Calculations with SevenNet-l3i5, carried out in SevenNet, gave the volume per atom, minimum optical phonon frequency and formation energy of 9 crystals of space group Amm2 that contain nickel shown in the table.

```
crystal,volume per atom (Å³),min. optical phonon at Γ (cm⁻¹),formation energy (eV/atom)
CoNiB2,7.924,176.27,-0.31
CoNi2B3,7.998,91.94,-0.30
Fe2CoNi3B6,8.089,113.15,-0.29
Mn3Co4Ni,10.543,126.89,-0.01
Mn2Fe2Ni11Pd,11.438,106.98,-0.07
Al2Co3Ni,11.599,-25.12,-0.37
Co2NiPt,12.166,45.30,-0.08
Ni3Pd2RuSi3,12.612,94.18,-0.63
NiCu4Au3Sn4,17.979,23.04,-0.08
```

Among these crystals, the formation energy reached its maximum of -0.01 eV/atom for Mn3Co4Ni and its minimum of -0.63 eV/atom for Ni3Pd2RuSi3. The data gave no indication that the formation energy and the minimum optical phonon frequency were related.

In the table, imaginary phonon frequencies were listed as negative numbers. Their presence showed that the structure was not stable in the form considered.